**Crystals that contain magnesium: elastic constant C44, elastic constant C13 and Poisson's ratio**

This screening covers 10 crystals that contain magnesium. For each crystal, the elastic constant C44, elastic constant C13 and Poisson's ratio were computed at the PBE level using the unnamed plane-wave code.

| crystal | structure | C44 (GPa) | C13 (GPa) | Poisson's ratio |
|---|---|---|---|---|
| MgHfO3 | P4/mbm | 12.14 | 81.9 | 0.371 |
| Mg3Cd3Se5S | P3m1 | 13.79 | 32.0 | 0.348 |
| MgZn2O3 | P3m1 | 36.59 | 76.8 | 0.345 |
| Mg6TeSe4S | P3m1 | 13.80 | 30.8 | 0.343 |
| MgTe | wurtzite | 10.60 | 23.0 | 0.341 |
| MgZn2HgTe4 | P-4m2 | 22.00 | 31.2 | 0.311 |
| Mg2Zn3Te3Se2 | R3m | 16.36 | 25.7 | 0.307 |
| MgZnGe2O6 | R3 | 47.47 | 72.3 | 0.300 |
| Mg4Si3SnN8 | P3m1 | 58.71 | 68.4 | 0.277 |
| Mg2GeSnO6 | R3 | 92.00 | 94.4 | 0.262 |

The Poisson's ratio of MgHfO3 is the highest in this set, at 0.371. At the other end, Mg2GeSnO6 has a Poisson's ratio of 0.262. The Poisson's ratio generally decreases with increasing elastic constant C44. This holds for most, though not necessarily all, of the crystals. Compare Mg3Cd3Se5S with MgTe. The elastic constant C44 is 13.79 GPa for Mg3Cd3Se5S and 10.60 GPa for MgTe. The Poisson's ratio, however, is 0.348 for Mg3Cd3Se5S and 0.341 for MgTe, so that of Mg3Cd3Se5S is higher.